Here we look at 7 point defects in crystals that contain tin. Their maximum shift of a host atom, defect formation energy and density of states near the Fermi level were calculated with r2SCAN+rVV10, using the unnamed code, and are given in the table.

| crystal | crystal structure | defect | max. shift of a host atom (Å) | defect formation energy (eV) | DOS within 0.4 eV of the Fermi level (states/eV per atom) |
|---|---|---|---|---|---|
| Si3Ge4Sn | P3m1 | Sn interstitial, cell of 33 atoms | 1.8 | 2.630 | 0.118 |
| MoSnSe2S2 | P3m1 | Mo vacancy (site 2 of 2), cell of 35 atoms | 0.4 | 4.837 | 0.309 |
| Sn2TeSeS2 | P3m1 | H interstitial, cell of 37 atoms | 0.3 | 0.404 | 0.220 |
| Ni4CuAuSn2 | R-3m | Ni-on-Sn antisite, cell of 32 atoms | 0.3 | 1.361 | 0.641 |
| TaSn2 | I4/mcm | Sn-on-Ta antisite, cell of 24 atoms | 0.2 | 0.728 | 0.513 |
| LiMg14Sn | Amm2 | Li-on-Mg antisite (site 7 of 7), cell of 32 atoms | 0.0 | -0.176 | 0.353 |
| CuPd2Sn | Pmmm | H interstitial, cell of 33 atoms | 0.0 | 0.035 | 0.423 |

In general, the maximum shift of a host atom and the defect formation energy go up together, although not in every case. The Sn interstitial in Si3Ge4Sn and the Mo vacancy in MoSnSe2S2 depart from this pattern. The maximum shift of a host atom is larger for the Sn interstitial in Si3Ge4Sn (1.8 Å) than for the Mo vacancy in MoSnSe2S2 (0.4 Å), yet the defect formation energy of the Sn interstitial in Si3Ge4Sn, at 2.630 eV, is lower than the 4.837 eV found for the Mo vacancy in MoSnSe2S2. The defects are neutral, and their energies refer to atoms exchanged with the pure elements.